**Density of states near the Fermi level and Fermi velocity computed for a set of crystals that contain cadmium**

This table collects calculated density of states near the Fermi level and Fermi velocity for 9 crystals that contain cadmium, obtained with r2SCAN in the unnamed code. All crystal structures had previously been relaxed using PBEsol. The mean atomic mass is fixed by the formula of each crystal.

```
crystal  structure  DOS within 0.2 eV of the Fermi level (states/eV per atom)  mean atomic mass (u)  mean Fermi velocity (×10⁵ m/s)
CdCoO2        R-3m                                                      1.038                  50.8                             0.6
CdSnTe2       R-3m                                                      0.215                 121.6                             6.0
LuVCd         I4mm                                                      0.516                 112.8                             2.6
CdSnSb2        R3m                                                      0.173                 118.7                             4.5
ZrAlCd2    Heusler                                                      0.805                  85.8                             4.4
ScVCd         I4mm                                                      0.736                  69.4                             2.6
ZnCd         Fd-3m                                                      0.330                  88.9                            16.1
TiVCd         I4mm                                                      0.950                  70.4                             2.6
HfVCd         I4mm                                                      0.883                 113.9                             2.8
```

Most crystals with a higher Fermi velocity show a lower density of states near the Fermi level. ZrAlCd2 and LuVCd are one exception to this tendency: ZrAlCd2 has the higher Fermi velocity (4.4 ×10⁵ m/s against 2.6 ×10⁵ m/s), yet its density of states near the Fermi level is higher (0.805 states/eV per atom against 0.516 states/eV per atom). Among these crystals, the Fermi velocity is highest for ZnCd (16.1 ×10⁵ m/s) and lowest for CdCoO2 (0.6 ×10⁵ m/s).